For each of the 9 crystals of four elements below, the band gap, volume per atom and effective hole mass were calculated with r2SCAN, using VASP 6.6.1.

| crystal | structure | band gap (eV) | volume per atom (Å³) | hole mass (mₑ) |
|---|---|---|---|---|
| ZnSnAsP | P-4 | 0.8 | 23.89 | 0.13 |
| Cd2Ge2AsP3 | C2 | 0.9 | 23.13 | 0.16 |
| AlGa3As3P | Amm2 | 1.4 | 22.13 | 0.19 |
| Al6GaAs6P | Cm | 1.8 | 22.50 | 0.27 |
| Sc6AlInN8 | C2/m | 1.0 | 11.27 | 0.38 |
| Mg3Zn2CdSe6 | P3m1 | 1.8 | 25.44 | 0.51 |
| KTl2Bi3S6 | C2/m | 1.1 | 27.30 | 0.53 |
| SrZrAl2O6 | I-42m | 3.2 | 10.14 | 1.01 |
| MgZnGa4O8 | F-43m | 3.5 | 10.40 | 2.43 |

MgZnGa4O8 has the largest effective hole mass in the table, at 2.43 mₑ, while ZnSnAsP has the smallest, at 0.13 mₑ. As a rule, though not always, a larger band gap comes with a larger effective hole mass. The tendency does not hold for Al6GaAs6P and KTl2Bi3S6. Although Al6GaAs6P has a larger band gap (1.8 eV, against 1.1 eV for KTl2Bi3S6), its effective hole mass of 0.27 mₑ is smaller than the 0.53 mₑ of KTl2Bi3S6. Averaged over the 4 crystals that contain phosphorus, the effective hole mass is 0.19 mₑ, compared with 0.97 mₑ for the others.